The table below gives the energy above the bulk and mean nearest-neighbour distance of 12 sheets that contain antimony. All values come from MACE-MPA-0+D3(BJ) calculations carried out in MACE.

```
crystal	form	energy above the bulk (J/m²)	mean nearest-neighbour distance (Å)
Sb2Se3	3 layers	0.5	2.6835
BiSb3Te6	single layer	0.5	3.0214
SbPO4	single layer	0.6	1.6263
BiSbI6	3 layers	0.2	3.0424
BiSb5Te9	single layer	0.5	3.0213
InBi4SbTe9	single layer	0.5	3.0326
BiSbS3	3 layers	0.3	2.5748
Sb4Se5S	2 layers	0.5	2.6468
Sb2S3	3 layers	0.3	2.7095
AgSbP2Se6	2 layers	0.3	2.3248
BiSbTeSe2	single layer	0.4	2.9059
GaSbTeSe2	single layer	0.5	2.7416
```

The data reveal no systematic link between the mean nearest-neighbour distance and the energy above the bulk.